The volume per atom, minimum direct gap and effective electron mass of 8 crystals that contain sulfur were calculated with vdW-DF-cx, using SIESTA, and are collected in the table.

\begin{tabular}{lrrr}
\hline
crystal & volume per atom (Å³) & minimum direct gap (eV) & electron mass (mₑ) \\
\hline
ZnHgSeS (R3m) & 24.6 & 0.32 & 0.04 \\
Sn4Se3S (Pm) & 26.3 & 0.65 & 0.15 \\
Ag3SI (R3) & 23.0 & 1.11 & 0.18 \\
Mg5Zn2S7 (Immm) & 17.6 & 1.36 & 0.45 \\
GaSBr (Pmmn) & 22.4 & 1.43 & 0.56 \\
Mg3Zn4Se4S3 (Imm2) & 23.4 & 1.93 & 0.16 \\
MgZnSeS (R3m) & 23.3 & 2.01 & 0.16 \\
H2SO3 (P1) & 10.5 & 5.21 & 1.59 \\
\hline
\end{tabular}

The extremes of volume per atom are Sn4Se3S with 26.3 Å³ and H2SO3 with 10.5 Å³. Where the volume per atom is larger, the effective electron mass is mostly smaller. The tendency does not hold for Sn4Se3S and ZnHgSeS. Although Sn4Se3S has the larger volume per atom of the two (26.3 Å³, 24.6 Å³), its effective electron mass of 0.15 mₑ is larger than the 0.04 mₑ of ZnHgSeS.

Bear in mind that some of these crystals exist only on paper, and calculations like these cannot tell whether all of them can be made.